Table of lattice parameter a and band gap for crystals of space group P-4m2 that contain tellurium

Here are 8 crystals of space group P-4m2 that contain tellurium with their lattice parameter a and band gap. The values were calculated with PBE+D3(BJ), using CP2K. The mean atomic mass column did not need any calculation, since it comes straight from the chemical formula.

| crystal | mean atomic mass (u) | a (Å) | band gap (eV) |
|---|---|---|---|
| HgCdTe2 | 142 | 4.6421 | 0.0 |
| CdHgTeS | 118 | 4.4220 | 0.0 |
| ZnHgTeS | 106 | 4.2291 | 0.0 |
| HgZnTe2 | 130 | 4.4747 | 0.2 |
| ZnPbTe2 | 132 | 4.5272 | 0.2 |
| Cd2TeSe | 108 | 4.4923 | 0.5 |
| ZnCdTeSe | 96 | 4.3141 | 0.6 |
| MgZnTe2 | 86 | 4.4313 | 1.6 |

The lattice parameter a is largest for HgCdTe2 (4.6421 Å) and smallest for ZnHgTeS (4.2291 Å). The lattice parameter a and the mean atomic mass mostly move together in this table, with a larger lattice parameter a usually meaning a higher mean atomic mass.

The tendency does not hold for MgZnTe2 and ZnHgTeS. Although MgZnTe2 has a larger lattice parameter a (4.4313 Å against 4.2291 Å), its mean atomic mass (86 u) is lower than that of ZnHgTeS (106 u). The 5 crystals that contain zinc have a mean lattice parameter a of 4.3953 Å, the others one of 4.5188 Å. A similar lattice parameter a does not guarantee a similar mean atomic mass. CdHgTeS and MgZnTe2 sit at 4.4220 Å and 4.4313 Å, yet their mean atomic mass values are 118 u and 86 u.